For this exercise I calculated the maximum atomic spin moments of 10 crystals that contain gallium with LAK, running VASP, and collected the results in the table below. I took crystal structures that had already been relaxed with PBE. I did not calculate the mean atomic mass. It comes directly from the chemical formula.

```
crystal                max. spin moment of an atom (μB)  mean atomic mass (u)
EuGa4 (I4/mmm)                                      6.4                 86.17
MnGaNiAg (P4mm)                                     3.8                 72.81
CrGaFeCu (P4mm)                                     3.7                 60.28
Mn3GaFe3Si (R3m)                                    3.2                 53.77
MgMn6Ga3As3 (P-6m2)                                 2.7                 60.61
MgMn6AlGa2As3 (P-6m2)                               2.7                 57.32
GaFe3 (Cu3Au type)                                  2.7                 59.31
MgMn6Al2GaAs3 (P-6m2)                               2.7                 54.03
GaNi2Ru (Heusler)                                   1.8                 72.04
GaRu3 (P6_3/mmc)                                    1.0                 93.23
```

I find no clear connection between maximum atomic spin moment and mean atomic mass among these crystals. Of all entries, EuGa4 has the largest maximum atomic spin moment, at 6.4 μB, and GaRu3 the smallest, at 1.0 μB.